For 16 crystals of three elements I calculated the minimum direct gaps with LAK, using VASP. The results are in the table. I used structures that had been relaxed beforehand with r2SCAN. I took the mean atomic mass directly from the formula, as it did not come out of the calculations.

| crystal | minimum direct gap (eV) | mean atomic mass (u) |
|---|---|---|
| LaYO3 (Pnma) | 5.237 | 55 |
| ScTaO4 (I-4m2) | 3.748 | 48 |
| RbYS2 (R-3m) | 3.562 | 60 |
| TiSnO4 (I-4m2) | 3.263 | 38 |
| MgBe2As2 (P-3m1) | 3.079 | 38 |
| HfTiO4 (Pmmn) | 2.857 | 48 |
| ScBiO4 (I-4) | 2.805 | 53 |
| Ge5SnN8 (Pm) | 2.430 | 42 |
| TlPbBr3 (cubic perovskite) | 2.280 | 130 |
| K2GeBr6 (P4/mnc) | 1.523 | 70 |
| ZnCdTe2 (R3m) | 1.438 | 108 |
| Cd4Te3Se (P-4m2) | 1.234 | 114 |
| PbSeS (P4/mbm) | 1.048 | 106 |
| AuSnAs (C2) | 0.790 | 130 |
| NaBiTe2 (I4_1/amd) | 0.613 | 122 |
| KSnI3 (cubic perovskite) | 0.399 | 108 |

There was a general tendency for a higher mean atomic mass to go with a smaller minimum direct gap. One exception was RbYS2: its mean atomic mass was higher than that of Ge5SnN8 (60 u against 42 u), yet its minimum direct gap was larger (3.562 eV against 2.430 eV). LaYO3 had the largest minimum direct gap in the table (5.237 eV), and KSnI3 had the smallest minimum direct gap (0.399 eV).